# Exercise: degree of spin polarisation near the Fermi level and volume per atom across crystals that contain iron

The table below lists the calculated degree of spin polarisation near the Fermi level and volume per atom of 13 crystals that contain iron, obtained with PBEsol in the unnamed code.

```
crystal            degree of spin polarisation (%)  volume per atom (Å³)
GaFe2BiO6 (R3)                                99.6                 10.67
In2FeF4 (I4/mmm)                              97.1                 16.35
NdFeAsO (P4/nmm)                              82.4                 15.43
FeNi7 (C2/m)                                  73.1                 10.49
FeCo2Ni3 (P4mm)                               65.6                 10.52
DyFe2Si2 (I4/mmm)                             63.2                 14.34
Fe2Ni2Pt (R-3m)                               56.0                 12.00
V2MnFe (P4/mmm)                               45.8                 11.39
Ba2VFeO6 (Pmm2)                               39.8                 12.25
Fe7Co (Immm)                                  34.5                 10.93
Mn2FeNi3 (P4mm)                               20.6                 10.48
Al5FeCu4 (C2/m)                               17.8                 13.40
Fe7Pt (Cmmm)                                  10.6                 11.85
```

Reading down the column, In2FeF4 has the largest volume per atom, 16.35 Å³, and Mn2FeNi3 the smallest, 10.48 Å³. Comparing volume per atom with degree of spin polarisation near the Fermi level row by row, no consistent pattern appears. Splitting the table helps. For the 4 crystals that contain nickel, the mean volume per atom is 10.87 Å³, and for the remaining ones it is 12.96 Å³. Both Fe2Ni2Pt and Fe7Pt have close values of volume per atom (12.00 Å³ and 11.85 Å³), yet Fe2Ni2Pt has a degree of spin polarisation near the Fermi level of 56.0 % and Fe7Pt one of 10.6 %. Calculations of this kind do not show whether all of these crystals can be made, and some of them exist only on paper.